We report the distance to the site's neighbours and substitution energy of 9 point defects in crystals that contain arsenic. The values were obtained from PBEsol calculations in the unnamed plane-wave code.

```
crystal        crystal structure                      defect  mean distance to neighbours (Å)  substitution energy (eV)
Ca3As2P                    P-62m  La-doped, cell of 36 atoms                           2.9722                     -0.41
GaNiPdAs                  Pmn2_1  Pt-doped, cell of 32 atoms                           2.6629                     -0.06
ZnGeAs2                    I-42d  Sn-doped, cell of 32 atoms                           2.5947                      0.02
Ga3In2As5                    R3m  Cd-doped, cell of 30 atoms                           2.5712                      0.66
NiPtAs4                   P2_1/c  Sn-doped, cell of 24 atoms                           2.5639                      0.51
Ga3AsP2                   Cmc2_1  Cd-doped, cell of 24 atoms                           2.5031                      1.31
Al3In3SbAs3P2               P31m  Ga-doped, cell of 36 atoms                           2.4949                      0.30
BeSnAsP                       Cc  Al-doped, cell of 32 atoms                           2.3958                      0.37
InAs                 zinc blende  Re-doped, cell of 32 atoms                           2.3830                      3.00
```

Of all crystals listed, Re-doped InAs has the highest substitution energy (3.00 eV), while La-doped Ca3As2P has the lowest substitution energy (-0.41 eV). Crystals with a larger distance to the site's neighbours tend to have a lower substitution energy. Cd-doped Ga3In2As5 and Ga-doped Al3In3SbAs3P2 run against this tendency. Cd-doped Ga3In2As5 has the larger distance to the site's neighbours of the two (2.5712 Å against 2.4949 Å), yet its substitution energy is higher (0.66 eV against 0.30 eV). A mean substitution energy of 1.32 eV is found for the 3 crystals that contain indium, while the other crystals average 0.29 eV. With distance to the site's neighbours values of 2.3958 Å and 2.3830 Å, Al-doped BeSnAsP and Re-doped InAs are close in distance to the site's neighbours. Their substitution energy values, 0.37 eV and 3.00 eV, are clearly apart.

The defects considered are neutral. Defect energies are given for atoms exchanged with the pure elements.